Calculated formation energy and mean nearest-neighbour distance of crystals of space group I4_1md

The table below lists the formation energy and mean nearest-neighbour distance of 8 crystals of space group I4_1md, all calculated with MACE-MPA-0 in MACE.

```
crystal     formation energy (eV/atom)  mean nearest-neighbour distance (Å)
IrRuO4                          -1.059                                 1.98
ScTaO4                          -3.345                                 2.00
VMoB2                           -0.681                                 2.05
VMoN                            -0.535                                 2.07
TaN                             -0.988                                 2.23
NaBiSO                          -1.003                                 2.47
WAs                              0.162                                 2.54
TaMoSi2Ge2                      -0.279                                 2.67
```

- The formation energy and the mean nearest-neighbour distance tend to rise together: where the formation energy is higher, the mean nearest-neighbour distance is mostly larger too.
- VMoB2 and NaBiSO go against this: VMoB2 has the higher formation energy of the two (-0.681 eV/atom against -1.003 eV/atom), yet its mean nearest-neighbour distance is smaller (2.05 Å against 2.47 Å).
- Among the entries, TaMoSi2Ge2 has the largest mean nearest-neighbour distance at 2.67 Å, while IrRuO4 has the smallest, at 1.98 Å.